Densities of states near the Fermi level of crystals that contain lead

This section reports the densities of states near the Fermi level of 15 crystals that contain lead. The values were computed at the r2SCAN level using VASP 6.6.1. Structural relaxation preceded these calculations and was done with PBEsol. The mean atomic mass requires no calculation of the crystal. It is fixed by the composition.

| crystal | mean atomic mass (u) | DOS within 0.2 eV of the Fermi level (states/eV per atom) |
|---|---|---|
| PtPb4 (P4/nbm) | 205 | 0.52 |
| CaLiPb2 (F-43m) | 115 | 0.40 |
| AuRhPb4 (I422) | 188 | 0.49 |
| LiTbPb (half-Heusler) | 124 | 2.60 |
| Mn2Cu2PbAs (P4mm) | 87 | 0.29 |
| IrRuGePb (P4mm) | 143 | 0.52 |
| Y2Cd3Pb3 (P-6m2) | 142 | 0.41 |
| SiGe4Pb3 (P3m1) | 118 | 0.10 |
| NbPb2SbTe6 (P-3m1) | 139 | 0.54 |
| Ti2SnPbS6 (P4/mmm) | 61 | 0.23 |
| SiSnPbC (Pmn2_1) | 92 | 0.35 |
| CdSnPbS3 (I4mm) | 89 | 0.03 |
| TiTaPb2O6 (I4/m) | 74 | 0.29 |
| LaAgPb2 (P4/nmm) | 165 | 0.50 |
| LaRu3Pb2 (P6/mmm) | 143 | 0.85 |

In general, the mean atomic mass rises with the density of states near the Fermi level, though not in every case. LiTbPb and AuRhPb4 run against this tendency. LiTbPb has the higher density of states near the Fermi level (2.60 states/eV per atom against 0.49 states/eV per atom), yet its mean atomic mass is lower (124 u against 188 u). The density of states near the Fermi level ranges from 0.03 states/eV per atom for CdSnPbS3 to 2.60 states/eV per atom for LiTbPb.